## Summary of maximum zone-centre phonon frequency without LO shift, density and minimum optical phonon frequency across crystals that contain hafnium

Calculated maximum zone-centre phonon frequency without LO shift, density and minimum optical phonon frequency for 9 crystals that contain hafnium are tabulated here. Method: PBEsol, program: VASP 6.6.1. Mean atomic mass comes from the formula alone, not from the calculations.

| crystal | structure | max. phonon at Γ, no LO shift (cm⁻¹) | mean atomic mass (u) | density (g/cm³) | min. optical phonon at Γ (cm⁻¹) |
|---|---|---|---|---|---|
| HfSi2GeO8 | I-4m2 | 1067.4 | 36.3 | 5.96 | -68.7 |
| ZrHf2SnO8 | I-42m | 698.7 | 57.9 | 8.67 | 52.2 |
| Hf2WSiO8 | I-4m2 | 940.0 | 58.1 | 8.28 | -75.6 |
| HfSnO4 | Pmma | 951.7 | 60.2 | 4.93 | 14.8 |
| Hf3GeO8 | P-43m | 734.0 | 61.3 | 9.74 | 109.6 |
| BaHf2PbO6 | Pmm2 | 738.5 | 79.8 | 9.32 | 34.6 |
| BaHfN2 | R3m | 788.2 | 86.0 | 7.37 | 69.8 |
| HfPbO3 | R3m | 578.7 | 86.7 | 10.22 | 69.4 |
| HfTaSi2 | P4/mmm | 393.9 | 103.9 | 9.86 | 61.6 |

In most cases a higher maximum zone-centre phonon frequency without LO shift comes with a lower density. HfSi2GeO8 and HfSnO4 run against this: HfSi2GeO8 has the higher maximum zone-centre phonon frequency without LO shift (1067.4 cm⁻¹ against 951.7 cm⁻¹), yet its density is higher, 5.96 g/cm³ against 4.93 g/cm³. A similar maximum zone-centre phonon frequency without LO shift does not ensure a similar density: Hf2WSiO8 and HfSnO4 have 940.0 cm⁻¹ and 951.7 cm⁻¹, yet 8.28 g/cm³ and 4.93 g/cm³. The density is highest for HfPbO3 and lowest for HfSnO4, at 10.22 g/cm³ and 4.93 g/cm³. Any frequency listed below zero is imaginary, which means this form of the structure is not stable.